Below are 6 crystals of space group Amm2 with their maximum zone-centre phonon frequency without LO shift, minimum optical phonon frequency and Poisson's ratio. The values come from calculations with r2SCAN, run in the unnamed plane-wave code. The mean atomic mass needs no calculation. The formula alone fixes it.

| crystal | max. phonon at Γ, no LO shift (cm⁻¹) | mean atomic mass (u) | min. optical phonon at Γ (cm⁻¹) | Poisson's ratio |
|---|---|---|---|---|
| AlInBi2 | 169.01 | 140 | 35 | 0.2682 |
| Al4As3P | 404.64 | 45 | 80 | 0.2544 |
| Al4AsP3 | 430.68 | 34 | 93 | 0.2583 |
| Mg2ZnCdO4 | 603.90 | 36 | 41 | 0.3825 |
| MgZnSi4O10 | 920.48 | 23 | 125 | 0.2987 |
| WMoO6 | 984.99 | 47 | 83 | 0.3004 |

WMoO6 has the highest maximum zone-centre phonon frequency without LO shift in the table, 984.99 cm⁻¹. AlInBi2 has the lowest maximum zone-centre phonon frequency without LO shift, 169.01 cm⁻¹. Where the Poisson's ratio is higher, the maximum zone-centre phonon frequency without LO shift is mostly higher as well. AlInBi2 and Al4As3P go against this. The Poisson's ratio of AlInBi2 is higher, 0.2682 against 0.2544. Yet its maximum zone-centre phonon frequency without LO shift is lower, 169.01 cm⁻¹ against 404.64 cm⁻¹.